Computed density and mean nearest-neighbour distance for crystals of space group Pm

The 15 crystals of space group Pm in the table below were treated with PET-OMAD-S in UPET, and their calculated density and mean nearest-neighbour distance are listed. The column for mean atomic mass requires no calculation, since it is fixed by the formula of each crystal.

\begin{tabular}{lrrr}
\hline
crystal & mean atomic mass (u) & density (g/cm³) & mean nearest-neighbour distance (Å) \\
\hline
Zn2Hg2Te3Se & 124.2 & 6.954 & 2.614 \\
ZrHfSiGe & 92.6 & 8.761 & 2.612 \\
Mg3Cd5Hg2Se8S2 & 86.6 & 5.340 & 2.567 \\
Zn2Hg4Te3Se2S & 125.5 & 7.265 & 2.566 \\
Ni3PdSn4 & 94.7 & 9.328 & 2.554 \\
ScHfTi2Si4 & 53.9 & 5.678 & 2.510 \\
Cd3Pd3P2 & 89.8 & 8.633 & 2.490 \\
Al10Sb5As2P3 & 56.1 & 3.732 & 2.474 \\
Al5GaAs6 & 54.5 & 3.957 & 2.457 \\
Zn6Te3Se2S & 80.4 & 5.457 & 2.450 \\
Al2In3AsP2N2 & 56.3 & 4.830 & 2.191 \\
ScRh6C2S2 & 68.2 & 8.650 & 2.086 \\
Hf2SiN4 & 63.0 & 7.339 & 1.880 \\
Ti3GeO8 & 28.7 & 2.951 & 1.819 \\
AlGaInB5N8 & 23.6 & 4.767 & 1.627 \\
\hline
\end{tabular}

Values of the mean nearest-neighbour distance range from 1.627 Å for AlGaInB5N8 to 2.614 Å for Zn2Hg2Te3Se. A higher mean atomic mass is, on the whole, accompanied by a larger mean nearest-neighbour distance.

This tendency is not without exceptions. ScRh6C2S2 has a higher mean atomic mass than ScHfTi2Si4 (68.2 u against 53.9 u), yet its mean nearest-neighbour distance is smaller (2.086 Å against 2.510 Å). The same holds for Hf2SiN4 relative to Al5GaAs6. Although the mean atomic mass of Hf2SiN4 (63.0 u) is higher than that of Al5GaAs6 (54.5 u), the mean nearest-neighbour distance of Hf2SiN4 (1.880 Å) is smaller than that of Al5GaAs6 (2.457 Å).